The table lists the band gap and mean nearest-neighbour distance of 12 crystals that contain silicon, calculated with PBEsol+D3 in SIESTA.

```
crystal                band gap (eV)  mean nearest-neighbour distance (Å)
SiSn3O8 (C2/m)                  0.92                               1.9103
BaGaSiH (P3m1)                  0.36                               2.1260
SiGeSn2O8 (P-1)                 1.16                               1.8647
SiO2 (rutile)                   5.26                               1.7690
SiGe3O8 (Immm)                  1.91                               1.8345
KAgSiO3 (C2/c)                  1.59                               1.8962
ZnSiN2 (Pna2_1)                 3.64                               1.8139
Si3Ge3N8 (Pm)                   3.24                               1.7666
Mg6SiGe2 (Immm)                 0.23                               2.7351
Si2GeO6 (C222)                  4.49                               1.6385
SiC (zinc blende)               1.23                               1.8913
LiAlSi (half-Heusler)           0.00                               2.5508
```

The largest band gap in the table belongs to SiO2 (5.26 eV), the smallest to LiAlSi (0.00 eV). Where the band gap is larger, the mean nearest-neighbour distance is usually smaller. KAgSiO3 has a larger band gap than SiGeSn2O8 (1.59 eV against 1.16 eV), yet its mean nearest-neighbour distance is larger: 1.8962 Å against 1.8647 Å.